Here we collect the mean nearest-neighbour distance and density of 13 crystals of space group Fm-3m. The values come from calculations with PET-OMat-S+D3(BJ), run in UPET 0.3.1. The mean atomic mass comes from the chemical formula, not from the calculations.

```
crystal,mean nearest-neighbour distance (Å),density (g/cm³),mean atomic mass (u)
SrCaTi2O6,2.11,4.51,32
Rb2MnF6,2.11,3.58,38
Sr2NiWO6,2.12,6.79,51
Sr2ZnWO6,2.13,6.72,52
BaSrTi2O6,2.15,5.56,42
Sr2NbGaO6,2.15,5.73,43
Cs2MnF6,2.15,3.92,48
Ba2HfTiO6,2.19,7.24,60
Ba2CaTeO6,2.19,5.94,54
Ba2BiSbO6,2.25,7.27,70
K3InCl6,2.82,2.33,44
Cs2LaAgCl6,2.95,3.69,73
Cs2RbBiCl6,3.01,3.35,77
```

SrCaTi2O6 and Sr2ZnWO6 have nearly the same mean nearest-neighbour distance, 2.11 Å and 2.13 Å. Their mean atomic mass differs clearly: 32 u against 52 u. In most cases, a larger mean nearest-neighbour distance comes with a higher mean atomic mass. BaSrTi2O6 and Sr2NiWO6 go against this trend. BaSrTi2O6 has the larger mean nearest-neighbour distance of the two, 2.15 Å against 2.12 Å. Yet its mean atomic mass is lower: 42 u against 51 u. K3InCl6 likewise goes against the tendency when set beside Sr2ZnWO6. Its mean nearest-neighbour distance of 2.82 Å exceeds the 2.13 Å of Sr2ZnWO6. However, the mean atomic mass of K3InCl6 is lower: 44 u, against 52 u for Sr2ZnWO6.

Calculations of this kind cannot tell whether each crystal can be made. Some of them are known only on paper.